Below are calculated values of mean nearest-neighbour distance and formation energy for 13 crystals of space group Pmmn. All calculations used MACE-MPA-0 in MACE.

| crystal | mean nearest-neighbour distance (Å) | formation energy (eV/atom) |
|---|---|---|
| TiNb | 2.71 | 0.103 |
| Cu3Sb | 2.61 | 0.072 |
| PtIr | 2.71 | 0.052 |
| PtIr3 | 2.71 | 0.045 |
| Cu3Sn | 2.64 | 0.005 |
| Ni3Sn | 2.56 | -0.169 |
| HfNbSi2 | 2.63 | -0.423 |
| ZrTiC2 | 2.23 | -0.801 |
| MgPbS2 | 2.68 | -0.913 |
| ZrTiSe4 | 2.57 | -1.106 |
| ZnCdO2 | 2.18 | -1.258 |
| Hf2CN | 2.27 | -1.489 |
| TiSiGe2O8 | 1.85 | -2.357 |

The mean nearest-neighbour distance of TiNb, 2.71 Å, is close to that of MgPbS2, 2.68 Å. Their formation energies differ clearly: 0.103 eV/atom against -0.913 eV/atom. Crystals with a larger mean nearest-neighbour distance mostly have a higher formation energy as well. Compare MgPbS2 and Cu3Sb. The mean nearest-neighbour distance is 2.68 Å for MgPbS2 and 2.61 Å for Cu3Sb, and the formation energy is -0.913 eV/atom for MgPbS2 and 0.072 eV/atom for Cu3Sb. The crystal with the larger mean nearest-neighbour distance thus has the lower formation energy, against the tendency. ZrTiSe4 also runs against the tendency. Its mean nearest-neighbour distance is larger than that of ZrTiC2 (2.57 Å against 2.23 Å), yet its formation energy is lower than that of ZrTiC2 (-1.106 eV/atom against -0.801 eV/atom).